### Data on crystals of space group P6/mmm that contain germanium: bulk modulus and lattice parameter c

The table below lists the bulk modulus and lattice parameter c of 9 crystals of space group P6/mmm that contain germanium, calculated with PBEsol in the unnamed plane-wave code.

| crystal | bulk modulus (GPa) | c (Å) |
|---|---|---|
| LaPd2Ge3 | 110.9 | 4.2182 |
| Mn3ZnGe2 | 97.0 | 3.9488 |
| GaIr3Ge2 | 200.3 | 3.9208 |
| Mn3Ge2Sn | 143.1 | 3.9121 |
| Mn3Ge2Pb | 135.4 | 3.8828 |
| GaRh3Ge2 | 173.5 | 3.8763 |
| Mn3CdGe2 | 108.6 | 3.8003 |
| GaCo3Ge2 | 174.2 | 3.7845 |
| Ge2Sn | 66.9 | 3.0387 |

The lattice parameter c and the bulk modulus show no clear relation in this table.